### Calculated values: formation energy and density of states near the Fermi level of crystals that contain silicon

Here are formation energy and density of states near the Fermi level of 10 crystals that contain silicon. Every number comes from a PBE calculation in VASP 6.6.1.

```
crystal     structure  formation energy (eV/atom)  DOS within 0.2 eV of the Fermi level (states/eV per atom)
Ta2Si       CdI2 type                     -0.0016                                                        0.4
CoAuSi4          R-3m                     -0.1175                                                        0.4
HfCoSi2Ge2        R3m                     -0.2917                                                        0.3
HfNiSi4          R-3m                     -0.3453                                                        0.3
NbWSi4           C2/m                     -0.4088                                                        0.3
Hf2TiNbSi4       Pmmm                     -0.4291                                                        0.6
NbVWSi6            P2                     -0.4370                                                        0.4
ZrTiSi2Ge2         C2                     -0.4760                                                        0.4
Zr3NbSi4         Pmmm                     -0.4949                                                        0.5
Pt3RuSi3Ge         Pm                     -0.6226                                                        0.2
```

In this set, density of states near the Fermi level does not follow formation energy in any clear way. With formation energy at -0.4291 eV/atom and -0.4370 eV/atom, Hf2TiNbSi4 and NbVWSi6 are almost equal there, yet their density of states near the Fermi level differs: 0.6 states/eV per atom against 0.4 states/eV per atom.